Notes on indium-doped crystals: distance to the site's neighbours and substitution energy

This table lists the distance to the site's neighbours and substitution energy of 19 indium-doped crystals. All values were calculated with r2SCAN+rVV10 in the unnamed code.

\begin{tabular}{lrrrr}
\hline
crystal & crystal structure & defect & mean distance to neighbours (Å) & substitution energy (eV) \\
\hline
Mg2SiO4 & P-3m1 & In-doped, cell of 42 atoms & 2.03 & 7.738 \\
MoO3 & P2\_1/m & In-doped, cell of 32 atoms & 2.09 & 7.368 \\
ZnSiN2 & Pna2\_1 & In-doped, cell of 32 atoms & 2.08 & 6.024 \\
BaHfN2 & P4/nmm & In-doped, cell of 32 atoms & 2.26 & 5.992 \\
Mg3Zn2O5 & I4/mmm & In-doped, cell of 50 atoms & 2.17 & 5.021 \\
CoSi & P2\_13 & In-doped, cell of 32 atoms & 2.64 & 5.014 \\
Sr2SnO4 & Cmce & In-doped, cell of 28 atoms & 2.11 & 2.685 \\
BaBBiS4 & P-1 & In-doped, cell of 42 atoms & 2.44 & 1.026 \\
NiSi & P2\_13 & In-doped, cell of 32 atoms & 2.55 & 0.822 \\
ZnH2O2 & – & In-doped, sheet, cell of 45 atoms & 2.16 & 0.810 \\
Cu2SiS3 & Cc & In-doped, cell of 36 atoms & 2.45 & 0.317 \\
Zn3CdO4 & Cm & In-doped, cell of 32 atoms & 2.08 & 0.267 \\
Pb2Bi2Te5 & P-3m1 & In-doped, cell of 36 atoms & 2.88 & 0.220 \\
SnO & P4/nmm & In-doped, cell of 32 atoms & 2.32 & 0.092 \\
ZrZn2 & cubic Laves & In-doped, cell of 24 atoms & 2.69 & 0.043 \\
SnSb2Te2Se2 & R3m & In-doped, cell of 28 atoms & 2.75 & -0.132 \\
ZnHgSn2Sb4 & I-4 & In-doped, cell of 32 atoms & 2.81 & -0.184 \\
BiVO4 & I4\_1/a & In-doped, cell of 24 atoms & 2.33 & -0.490 \\
Hg3TeS2 & P3m1 & In-doped, cell of 24 atoms & 2.61 & -0.720 \\
\hline
\end{tabular}

Compare the substitution energy with the distance to the site's neighbours. On the whole, a higher substitution energy comes with a smaller distance to the site's neighbours. Compare In-doped CoSi with In-doped Zn3CdO4. The substitution energy is 5.014 eV for In-doped CoSi and 0.267 eV for In-doped Zn3CdO4. By the tendency, you would expect the opposite of what we find: the distance to the site's neighbours of In-doped CoSi is larger, 2.64 Å against 2.08 Å.